Films with (100) faces: ionisation energy and mean nearest-neighbour distance

The table below lists the ionisation energy and mean nearest-neighbour distance of 11 films with (100) faces, calculated with PBE in GPAW.

```
crystal        crystal structure    film  ionisation energy (eV)  mean nearest-neighbour distance (Å)
K4NaCl5(100)                C2/m   6.4 Å                   4.970                                2.865
NaZnSb(100)               P4/nmm   6.7 Å                   3.599                                2.839
K2PdAs2(100)                Cmcm   6.6 Å                   1.806                                2.759
As2Te3(100)                 C2/m  20.9 Å                   4.802                                2.741
In2SeS2(100)                  C2  19.8 Å                   5.931                                2.579
Ga5Sb4As(100)               Imm2   4.3 Å                   4.925                                2.568
Na3PSe4(100)             P-42_1c  18.4 Å                   5.361                                2.517
Al2AsP(100)                P-4m2   9.9 Å                   5.441                                2.402
Al2GaP3(100)               I-4m2   5.8 Å                   5.586                                2.364
HfO2(100)               P4_2/nmc  10.8 Å                   5.817                                2.045
SiGeO4(100)                 Cmmm  12.3 Å                   8.024                                1.791
```

Crystals with a larger mean nearest-neighbour distance mostly have a lower ionisation energy. For In2SeS2(100) and Al2AsP(100), the tendency is reversed. Although In2SeS2(100) has the larger mean nearest-neighbour distance (2.579 Å against 2.402 Å), its ionisation energy of 5.931 eV is higher than that of Al2AsP(100), 5.441 eV. Although the mean nearest-neighbour distance of K2PdAs2(100) (2.759 Å) is close to that of As2Te3(100) (2.741 Å), their ionisation energy differs clearly, at 1.806 eV and 4.802 eV.